Point defects in crystals that contain carbon: maximum gap near the Fermi level and distance to the site's neighbours

We calculate the maximum gap near the Fermi level and distance to the site's neighbours of 13 point defects in crystals that contain carbon with HSE06, using the unnamed code, and collect the results below.

```
crystal,crystal structure,defect,max. gap near the Fermi level (eV),mean distance to neighbours (Å)
AgBC4N4,P-43m,"As-doped, cell of 40 atoms",4.889,1.64
LaCO,C2/m,"Gd-doped, cell of 24 atoms",4.438,2.34
Hf2CN4,P-3m1,"Zr-doped, cell of 28 atoms",3.456,2.11
AgCSN,Pnnm,12.5% Se,3.336,1.81
CuBC4N4,P-43m,"Pb-doped, cell of 40 atoms",2.361,2.61
Y2C3N6,C2/m,"Se-doped, cell of 33 atoms",1.810,1.80
CsCuC2,P4_2/mmc,"P-doped, cell of 32 atoms",1.755,1.62
Al4CO4,Cmc2_1,12.5% Pb,1.567,2.30
Al4C3,R-3m,"Fe-doped, cell of 49 atoms",1.390,1.92
SiC,P6_3mc,12.5% Sn,1.285,2.07
Mg2C,antifluorite,"Co-doped, cell of 48 atoms",1.215,2.31
Sc4C3,I-43d,"Y-doped, cell of 56 atoms",1.032,2.37
SrB2C2,I4/mcm,"Ga-doped, cell of 40 atoms",0.795,1.84
```

The distance to the site's neighbours gives no useful indication of the maximum gap near the Fermi level here. At 2.61 Å, the distance to the site's neighbours of Pb-doped CuBC4N4 is the largest in the set. P-doped CsCuC2 has the smallest, 1.62 Å. As-doped AgBC4N4 and P-doped CsCuC2 agree closely in distance to the site's neighbours at 1.64 Å and 1.62 Å, but their maximum gaps near the Fermi level of 4.889 eV and 1.755 eV are clearly apart.